With PW91 in Elk 10.4.9, the band gaps were calculated for 7 crystals of two elements. The table collects the results. Before these calculations, the crystal structures had been relaxed with LDA. No calculation is needed for the mean atomic mass, which follows from the formula alone.

\begin{tabular}{lrr}
\hline
crystal & mean atomic mass (u) & band gap (eV) \\
\hline
BaTe (rock salt) & 132.47 & 1.52 \\
BaSe (rock salt) & 108.15 & 1.92 \\
Ag2Se (Pn-3m) & 98.24 & 1.58 \\
PbO2 (rutile) & 79.73 & 0.00 \\
BaO (rock salt) & 76.66 & 1.94 \\
HfO2 (fluorite) & 70.16 & 3.89 \\
SnO2 (rutile) & 50.24 & 1.27 \\
\hline
\end{tabular}

Sorting the entries by band gap does not put them in any recognisable order of mean atomic mass. Of all entries, HfO2 has the largest band gap (3.89 eV) and PbO2 the smallest (0.00 eV).